### Calculated values of net spin moment per atom and degree of spin polarisation near the Fermi level for a set of crystals that contain manganese

We ran PBE calculations in SIESTA for 6 crystals that contain manganese, and the table shows the resulting net spin moment per atom and degree of spin polarisation near the Fermi level. The structures used here were relaxed beforehand with PBEsol. Keep in mind that the mean atomic mass comes from the chemical formula, not from the calculations.

| crystal | structure | net moment per atom (μB) | degree of spin polarisation (%) | mean atomic mass (u) |
|---|---|---|---|---|
| Y2MnCoPb2 | P-4m2 | 0.735 | 25 | 117.68 |
| MnAl3O6 | R3 | 0.400 | 100 | 23.19 |
| Mn3InN | Pm-3m | 0.720 | 30 | 58.73 |
| Y2MnIrPb2 | P-4m2 | 0.646 | 48 | 139.90 |
| Mn2AlGaGe2 | P4mm | 0.594 | 49 | 58.64 |
| Mn4Co4CN | P4/mmm | 1.464 | 60 | 48.15 |

On the whole, mean atomic mass and degree of spin polarisation near the Fermi level move in opposite directions here: a higher mean atomic mass usually comes with a lower degree of spin polarisation near the Fermi level. The trend does not hold for Y2MnIrPb2 and Y2MnCoPb2. Y2MnIrPb2 has a higher mean atomic mass than Y2MnCoPb2 (139.90 u and 117.68 u). Its degree of spin polarisation near the Fermi level of 48 % is still higher than the 25 % of Y2MnCoPb2. The degree of spin polarisation near the Fermi level spans from 25 % for Y2MnCoPb2 up to 100 % for MnAl3O6.